**Crystals that contain mercury: calculated band gaps**

This table collects calculated band gaps for 7 crystals that contain mercury, obtained with LDA in GPAW 26.7.0. Structure relaxation had been done separately with HSE06+D3. The mean atomic mass column is derived from the formula, not from the calculations.

```
crystal          mean atomic mass (u)  band gap (eV)
HgBr (I4/mmm)                  140.25           2.08
HgCl (I4/mmm)                  118.02           2.57
HgS (P3_221)                   116.33           1.52
HgF (I4/mmm)                   109.79           1.70
HgCl2 (Pnma)                    90.50           2.72
GaHgCl4 (P-1)                   68.69           2.73
HgH6C2 (P2_1/c)                 25.63           4.06
```

Crystals with a higher mean atomic mass tend to have a smaller band gap. Compared with HgS, HgBr goes against the tendency. Its mean atomic mass is higher (140.25 u against 116.33 u), but its band gap is larger (2.08 eV against 1.52 eV).